**Density of states near the Fermi level and Fermi velocity for crystals that contain sulfur**

The table lists density of states near the Fermi level and Fermi velocity for 8 crystals that contain sulfur, calculated with r2SCAN in GPAW. Structures: relaxed with rev-vdW-DF2 prior to these calculations. The mean atomic mass is not a calculated result. It follows from the formula.

```json
[
  {"crystal": "Hg2SeS", "structure": "Amm2", "DOS within 0.2 eV of the Fermi level (states/eV per atom)": 0.3, "mean Fermi velocity (×10⁵ m/s)": 6.244, "mean atomic mass (u)": 128.05},
  {"crystal": "HgSnS2", "structure": "P4mm", "DOS within 0.2 eV of the Fermi level (states/eV per atom)": 0.2, "mean Fermi velocity (×10⁵ m/s)": 8.875, "mean atomic mass (u)": 95.86},
  {"crystal": "WS2", "structure": "CdI2 type", "DOS within 0.2 eV of the Fermi level (states/eV per atom)": 0.4, "mean Fermi velocity (×10⁵ m/s)": 4.547, "mean atomic mass (u)": 82.65},
  {"crystal": "Cu2SeS", "structure": "P4mm", "DOS within 0.2 eV of the Fermi level (states/eV per atom)": 0.7, "mean Fermi velocity (×10⁵ m/s)": 4.068, "mean atomic mass (u)": 59.53},
  {"crystal": "Co2SeS", "structure": "P4mm", "DOS within 0.2 eV of the Fermi level (states/eV per atom)": 0.8, "mean Fermi velocity (×10⁵ m/s)": 2.937, "mean atomic mass (u)": 57.22},
  {"crystal": "Ni2SeS", "structure": "P4mm", "DOS within 0.2 eV of the Fermi level (states/eV per atom)": 1.1, "mean Fermi velocity (×10⁵ m/s)": 3.317, "mean atomic mass (u)": 57.10},
  {"crystal": "Fe2SeS", "structure": "P4mm", "DOS within 0.2 eV of the Fermi level (states/eV per atom)": 0.6, "mean Fermi velocity (×10⁵ m/s)": 2.896, "mean atomic mass (u)": 55.68},
  {"crystal": "TiSeS", "structure": "P3m1", "DOS within 0.2 eV of the Fermi level (states/eV per atom)": 0.2, "mean Fermi velocity (×10⁵ m/s)": 3.376, "mean atomic mass (u)": 52.97}
]
```

The Fermi velocity of HgSnS2, 8.875 ×10⁵ m/s, is the highest in the table. That of Fe2SeS, 2.896 ×10⁵ m/s, is the lowest. The table shows a tendency toward a higher Fermi velocity in crystals with a higher mean atomic mass. The tendency does not hold for Co2SeS and TiSeS. Although the mean atomic mass of Co2SeS (57.22 u) is higher than that of TiSeS (52.97 u), its Fermi velocity (2.937 ×10⁵ m/s) is lower than that of TiSeS (3.376 ×10⁵ m/s).